For 10 crystals of three elements, the density of states near the Fermi level and mean nearest-neighbour distance were calculated with PBE, using GPAW 26.7.0, and are collected in the following table. Unlike the other columns, the mean atomic mass follows from the formula and not from the calculations.

| crystal | structure | DOS within 0.2 eV of the Fermi level (states/eV per atom) | mean nearest-neighbour distance (Å) | mean atomic mass (u) |
|---|---|---|---|---|
| Mg2GaPt | F-43m | 0.3 | 2.7832 | 78.4 |
| LaB5P | P4mm | 0.3 | 1.8840 | 32.0 |
| GePb2C | P6_3mc | 0.4 | 2.4549 | 124.8 |
| ZrCuPb | P6_3/mmc | 0.4 | 2.8032 | 120.7 |
| Ag4SbAs | P4mm | 0.4 | 2.7759 | 104.7 |
| TaGa6W | C2/m | 0.4 | 2.7039 | 97.9 |
| ZrMoN2 | Pnnm | 0.5 | 2.2396 | 53.8 |
| NaMoS3 | cubic perovskite | 0.6 | 2.5666 | 43.0 |
| TiAl4W | F222 | 0.9 | 2.6890 | 56.6 |
| MnCoO2 | R-3m | 0.9 | 2.1669 | 36.5 |

Where the mean atomic mass is higher, the mean nearest-neighbour distance is mostly larger too. This does not hold for GePb2C and Mg2GaPt. The mean atomic mass of GePb2C is higher (124.8 u against 78.4 u), but its mean nearest-neighbour distance is smaller, at 2.4549 Å against 2.7832 Å. The mean nearest-neighbour distance ranges from 1.8840 Å for LaB5P to 2.8032 Å for ZrCuPb.